Table of elastic constant C13, formation energy and minimum optical phonon frequency for crystals of space group P6_3/mmc

Each row of the table is one of 15 crystals of space group P6_3/mmc. The columns give the elastic constant C13, formation energy and minimum optical phonon frequency. All entries were obtained with PBEsol in VASP 6.6.1.

| crystal | C13 (GPa) | formation energy (eV/atom) | min. optical phonon at Γ (cm⁻¹) |
|---|---|---|---|
| Zr2RuN | 139.3 | −1.04 | 50.85 |
| LiTaSe2 | 41.0 | −1.05 | 39.64 |
| Rb3Sb | 3.6 | −0.37 | 30.28 |
| AlInO3 | 138.6 | −2.38 | 91.03 |
| NaHgSb | 8.9 | −0.23 | −56.66 |
| ZrOs2 | 211.1 | −0.39 | 60.25 |
| Cs3AgO | 1.7 | −0.61 | 21.80 |
| YN | 71.9 | −1.76 | 119.52 |
| ReB2 | 138.2 | −0.45 | 152.21 |
| Ti3Al | 69.0 | −0.29 | 144.49 |
| RbAuTe | 10.9 | −0.63 | 28.91 |
| SrAl2As2 | 32.3 | −0.65 | 43.66 |
| BaAgSb | 26.1 | −0.80 | 53.93 |
| RbTlTe2 | 17.2 | −0.36 | 21.96 |
| ScInSe3 | 29.8 | −0.94 | 28.02 |

Crystals with a higher elastic constant C13 mostly have a higher minimum optical phonon frequency as well. Zr2RuN does not fit this pattern when set beside Ti3Al. Its elastic constant C13 is higher, 139.3 GPa against 69.0 GPa. Its minimum optical phonon frequency is lower, 50.85 cm⁻¹ against 144.49 cm⁻¹. Taken together, the 3 crystals that contain antimony average 9.18 cm⁻¹ in minimum optical phonon frequency. The remaining crystals average 66.86 cm⁻¹. Sorted by minimum optical phonon frequency, the table starts with NaHgSb at −56.66 cm⁻¹. It ends with ReB2 at 152.21 cm⁻¹. Negative entries in the phonon table stand for imaginary frequencies. An imaginary frequency means that the structure is not stable in this form.